Listed below are the band gaps of 8 crystals of space group P3m1 that contain phosphorus, as calculated with LDA in FLEUR. All structures were first relaxed with r2SCAN, and these relaxed structures were used here. Mean atomic masses are derived from the formulas and do not come from the calculations.

```
crystal,band gap (eV),mean atomic mass (u)
In3AsP2,0.0,80.2
GaInSbP,0.0,84.3
In2AsP,0.0,83.9
AlGaSbP,0.0,62.4
Al2SbP,0.2,51.7
AlGaTlP3,0.4,65.7
GaInP2,0.5,61.6
AlIn2P3,1.0,58.3
```

For AlGaSbP the mean atomic mass is 62.4 u, for GaInP2 it is 61.6 u, almost the same. The band gap differs clearly, with 0.0 eV for AlGaSbP and 0.5 eV for GaInP2. Crystals with a higher mean atomic mass mostly have a smaller band gap, though not every pair follows this. One exception is GaInP2: its mean atomic mass is higher than that of Al2SbP (61.6 u against 51.7 u), yet its band gap is larger, at 0.5 eV against 0.2 eV. Averaged over the 3 crystals that contain antimony, the band gap is 0.1 eV, against 0.4 eV for the rest.